This table lists the density of states near the Fermi level and work function of 9 films that contain hafnium, which I calculated with PBE in Quantum ESPRESSO 7.5. All structures come from an earlier relaxation with PBEsol, and I used them as they were.

| crystal | crystal structure | film | DOS within 0.2 eV of the Fermi level (states/eV per atom) | work function (eV) |
|---|---|---|---|---|
| HfTiSi4(010) | Amm2 | 7.2 Å | 0.656 | 4.495 |
| HfTa3(010) | Cmmm | 4.7 Å | 1.764 | 4.494 |
| Zr3Hf2Ta5N5(100) | – | 8 Å, Hf at the surface | 0.824 | 3.922 |
| Hf2Ag(001) | I4/mmm | 11.8 Å | 1.425 | 3.848 |
| Zr2HfN3(10-10) | P-3m1 | 11.1 Å | 0.368 | 3.791 |
| ZrHfSi2(100) | Pmn2_1 | 7.5 Å | 0.451 | 3.550 |
| HfTaSi4(0001) | – | 9 Å, Hf at the surface | 0.594 | 3.540 |
| HfPtSi2(010) | Pmc2_1 | 13.6 Å | 0.560 | 3.409 |
| HfN(001) | rock salt | 18.0 Å | 0.296 | 2.206 |

I find the largest work function for HfTiSi4(010) (4.495 eV) and the smallest work function for HfN(001) (2.206 eV). On the whole, a higher density of states near the Fermi level goes with a larger work function in this table. Compare Hf2Ag(001) with HfTiSi4(010). With 1.425 states/eV per atom against 0.656 states/eV per atom, Hf2Ag(001) has a higher density of states near the Fermi level, yet its work function of 3.848 eV is smaller than the 4.495 eV of HfTiSi4(010).